The table below lists the electronic permittivity, bulk modulus and Debye temperature of 13 crystals that contain oxygen, all calculated with PBE in VASP 6.6.1.

```json
[
  {"crystal": "TaAlPb2O6", "structure": "P4/mmm", "electronic relative permittivity": 6.59, "bulk modulus (GPa)": 174.6, "elastic Debye temperature (K)": 466.2},
  {"crystal": "KNaNbSbO6", "structure": "F-43m", "electronic relative permittivity": 4.75, "bulk modulus (GPa)": 167.4, "elastic Debye temperature (K)": 671.1},
  {"crystal": "Li2TaAsO6", "structure": "P4/m", "electronic relative permittivity": 5.08, "bulk modulus (GPa)": 163.1, "elastic Debye temperature (K)": 668.0},
  {"crystal": "BaSrHf2O6", "structure": "P4/mmm", "electronic relative permittivity": 4.50, "bulk modulus (GPa)": 160.8, "elastic Debye temperature (K)": 485.9},
  {"crystal": "Mg4HfSiO8", "structure": "C2/m", "electronic relative permittivity": 3.36, "bulk modulus (GPa)": 145.8, "elastic Debye temperature (K)": 602.7},
  {"crystal": "Ba2ZrSnO6", "structure": "P4/mmm", "electronic relative permittivity": 4.70, "bulk modulus (GPa)": 143.0, "elastic Debye temperature (K)": 499.9},
  {"crystal": "ScInSiGeO7", "structure": "P1", "electronic relative permittivity": 3.70, "bulk modulus (GPa)": 138.9, "elastic Debye temperature (K)": 502.6},
  {"crystal": "AlIn2BO6", "structure": "R32", "electronic relative permittivity": 3.92, "bulk modulus (GPa)": 136.0, "elastic Debye temperature (K)": 466.9},
  {"crystal": "Si2N2O", "structure": "Imm2", "electronic relative permittivity": 3.34, "bulk modulus (GPa)": 123.4, "elastic Debye temperature (K)": 815.6},
  {"crystal": "TiSiN2O", "structure": "P2_1", "electronic relative permittivity": 4.81, "bulk modulus (GPa)": 107.6, "elastic Debye temperature (K)": 565.2},
  {"crystal": "Li8SiGeO8", "structure": "Amm2", "electronic relative permittivity": 2.85, "bulk modulus (GPa)": 87.2, "elastic Debye temperature (K)": 682.0},
  {"crystal": "SrO", "structure": "rock salt", "electronic relative permittivity": 3.80, "bulk modulus (GPa)": 85.3, "elastic Debye temperature (K)": 428.0},
  {"crystal": "SiO2", "structure": "P3_121", "electronic relative permittivity": 2.42, "bulk modulus (GPa)": 34.4, "elastic Debye temperature (K)": 562.5}
]
```

Of all the crystals in the table, TaAlPb2O6 has the highest electronic permittivity at 6.59, while SiO2 has the lowest electronic permittivity at 2.42. If you sort the crystals by bulk modulus, the electronic permittivity generally climbs along with it, if not at every single step. Not every crystal fits, though. Mg4HfSiO8 has a higher bulk modulus than TiSiN2O (145.8 GPa against 107.6 GPa), yet a lower electronic permittivity (3.36 against 4.81). Comparing Si2N2O with SrO gives a further exception. Although Si2N2O has the higher bulk modulus of the two (123.4 GPa versus 85.3 GPa), its electronic permittivity is lower: 3.34 for Si2N2O and 3.80 for SrO. On average, the electronic permittivity is 3.41 for the 6 crystals that contain silicon and 4.76 for the rest.